### Shear modulus, maximum zone-centre phonon frequency without LO shift, formation energy and volume per atom computed for crystals that contain titanium

For 19 crystals that contain titanium, shear modulus, maximum zone-centre phonon frequency without LO shift, formation energy and volume per atom were calculated with PET-MAD-S 1.6 using UPET 0.3.1 and are tabulated below.

| crystal | shear modulus (GPa) | max. phonon at Γ, no LO shift (cm⁻¹) | formation energy (eV/atom) | volume per atom (Å³) |
|---|---|---|---|---|
| HfTiPt2S8 (C2/m) | 23 | 343 | -0.989 | 20.68 |
| ZrTi2Cd2Sn2 (Fmmm) | 47 | 271 | -0.194 | 20.34 |
| TiTaGe2 (P4mm) | 56 | 324 | -0.316 | 16.60 |
| Zr2TiPdSi4 (Pm) | 54 | 434 | -0.665 | 16.54 |
| Ti3Al4Mo3 (Amm2) | 105 | 515 | -0.265 | 15.84 |
| TiTaAl6 (C2/m) | 96 | 352 | -0.413 | 15.61 |
| Ti2SiGe (Pmmm) | 33 | 376 | -0.507 | 15.16 |
| Ti3MoSi4 (Pm) | 100 | 465 | -0.683 | 14.46 |
| Ti3VSi8 (Amm2) | 103 | 478 | -0.489 | 13.73 |
| TiCuRu2 (P4/mmm) | 57 | 242 | -0.180 | 13.70 |
| Ti3MoN2 (Imm2) | 104 | 670 | -1.250 | 12.28 |
| Hf2TiNbC4 (C2/m) | 178 | 702 | -1.014 | 11.55 |
| ZrTiNb2N4 (C2/m) | 126 | 585 | -1.573 | 10.86 |
| TiNb4C2N3 (R-3m) | 116 | 601 | -1.056 | 10.83 |
| Sc3TiN4 (Pm-3m) | 178 | 546 | -2.147 | 10.79 |
| ZrHfTi2N4 (Pmm2) | 181 | 682 | -1.883 | 10.67 |
| Ti2NbN3 (C2/m) | 130 | 603 | -1.710 | 9.95 |
| Ti2NbN3 (Immm) | 131 | 554 | -1.718 | 9.93 |
| Ti6CN5 (P-3m1) | 160 | 625 | -1.851 | 9.67 |

- The shear modulus is highest for ZrHfTi2N4 (181 GPa) and lowest for HfTiPt2S8 (23 GPa).
- In most cases a crystal with a larger volume per atom has a lower shear modulus.
- The trend does not hold for Ti3Al4Mo3 and TiCuRu2. Ti3Al4Mo3 has the larger volume per atom, 15.84 Å³ against 13.70 Å³, but its shear modulus is higher, 105 GPa against 57 GPa.
- TiNb4C2N3 and ZrHfTi2N4 have nearly the same volume per atom (10.83 Å³ and 10.67 Å³) but a clearly different shear modulus (116 GPa and 181 GPa).
- The 8 crystals that contain nitrogen have a mean shear modulus of 141 GPa, the others one of 77 GPa.